### Change in volume per atom, distance to the site's neighbours and maximum gap near the Fermi level across point defects in crystals that contain oxygen

The table lists the change in volume per atom, distance to the site's neighbours and maximum gap near the Fermi level of 10 point defects in crystals that contain oxygen, calculated with PBEsol in VASP.

```
crystal,crystal structure,defect,change in volume (%),mean distance to neighbours (Å),max. gap near the Fermi level (eV)
Hf3SnO8,Immm,"Bi-doped, cell of 24 atoms",2.8,2.1992,0.924
Ga2O3,C2/m,8.33% N,1.1,1.9301,1.008
BaTiO3,Amm2,5.56% Cl,4.0,2.3399,1.815
TiO2,P4_2/mnm,"Al-doped, +1.2% biaxial strain in the (001) plane, cell of 24 atoms",-0.5,1.9386,1.870
ScTaO4,Cmmm,"N-doped, −3% biaxial strain in the (100) plane, cell of 24 atoms",0.3,2.0133,1.924
Al2GaInO6,Cm,"N-doped, cell of 30 atoms",0.5,2.0407,2.121
ZrTiO4,Pmma,25% Nb,1.5,1.9990,2.310
LiAlO2,R-3m,"Pb-doped, +1% biaxial strain in the (0001) plane, cell of 52 atoms",1.6,2.2149,3.135
GaBO3,R-3c,"Cd-doped, cell of 40 atoms",3.9,2.2054,3.850
Li2AlGaO4,C2/m,"Cd-doped, cell of 32 atoms",3.5,2.1715,3.907
```

- The distance to the site's neighbours ranges from 1.9301 Å for Ga2O3 with 8.33% N up to 2.3399 Å for BaTiO3 with 5.56% Cl.
- The distance to the site's neighbours and the change in volume per atom mostly increase together across the table.
- One exception is N-doped ScTaO4 compared with Ga2O3 with 8.33% N. Its distance to the site's neighbours is larger (2.0133 Å against 1.9301 Å), while its change in volume per atom is smaller (0.3 % against 1.1 %).
- Similar distances to the site's neighbours, 2.2149 Å for Pb-doped LiAlO2 and 2.2054 Å for Cd-doped GaBO3, go with distinct changes in volume per atom, 1.6 % and 3.9 %.